### Table of minimum direct gaps for crystals with the zinc-blende structure

Calculations with HSE06 in PySCF gave the minimum direct gaps of the 9 crystals with the zinc-blende structure shown below. The geometries come from an earlier relaxation with PBEsol. Mean atomic masses are taken from the formulas, not from the calculations.

```
crystal,mean atomic mass (u),minimum direct gap (eV)
AuI,162,0.231
TiGe,60,0.578
AgCl,72,2.009
CuI,95,2.272
ZnS,49,3.170
BSb,66,3.739
BAs,43,4.184
BP,21,4.389
BN,12,10.527
```

No crystal in the table exceeds the minimum direct gap of BN, which is 10.527 eV. None falls below that of AuI, which is 0.231 eV. A larger minimum direct gap generally goes with a lower mean atomic mass. Compare CuI and TiGe. The minimum direct gap is larger for CuI (2.272 eV) than for TiGe (0.578 eV), while the mean atomic mass is higher for CuI (95 u) than for TiGe (60 u).